Listed are 10 crystals that contain strontium with their effective electron mass and density, all calculated with optB88-vdW as implemented in SIESTA.

```json
[
  {"crystal": "SrAl2SnO6 (R32)", "electron mass (mₑ)": 0.24, "density (g/cm³)": 5.484},
  {"crystal": "Sr2ScNbO6 (Fm-3m)", "electron mass (mₑ)": 0.59, "density (g/cm³)": 5.043},
  {"crystal": "Sr2ZrHfO6 (C2/m)", "electron mass (mₑ)": 0.61, "density (g/cm³)": 6.411},
  {"crystal": "BaSrZn2S2O2 (Amm2)", "electron mass (mₑ)": 0.24, "density (g/cm³)": 4.944},
  {"crystal": "SrO (P4/nmm)", "electron mass (mₑ)": 0.37, "density (g/cm³)": 5.133},
  {"crystal": "SrSnBr4 (P4/nmm)", "electron mass (mₑ)": 0.52, "density (g/cm³)": 4.768},
  {"crystal": "SrHfAl2O6 (R32)", "electron mass (mₑ)": 0.68, "density (g/cm³)": 6.603},
  {"crystal": "NaSrP (half-Heusler)", "electron mass (mₑ)": 0.21, "density (g/cm³)": 2.714},
  {"crystal": "Ba3SrO4 (Pm-3m)", "electron mass (mₑ)": 0.49, "density (g/cm³)": 5.708},
  {"crystal": "NaSrSb (half-Heusler)", "electron mass (mₑ)": 0.18, "density (g/cm³)": 3.520}
]
```

A higher density generally goes with a larger effective electron mass across these crystals. Compare SrAl2SnO6 with SrSnBr4: the density is 5.484 g/cm³ against 4.768 g/cm³, while the effective electron mass is 0.24 mₑ against 0.52 mₑ, so the effective electron mass of SrAl2SnO6 is smaller despite its higher density. The density ranges from 2.714 g/cm³ for NaSrP to 6.603 g/cm³ for SrHfAl2O6. The density barely separates Sr2ScNbO6 (5.043 g/cm³) from SrO (5.133 g/cm³). The effective electron mass does: 0.59 mₑ against 0.37 mₑ. The 7 crystals that contain oxygen have a mean density of 5.618 g/cm³, the others one of 3.667 g/cm³. Calculations of this kind do not show whether all of these crystals can be made. Some of them exist only on paper.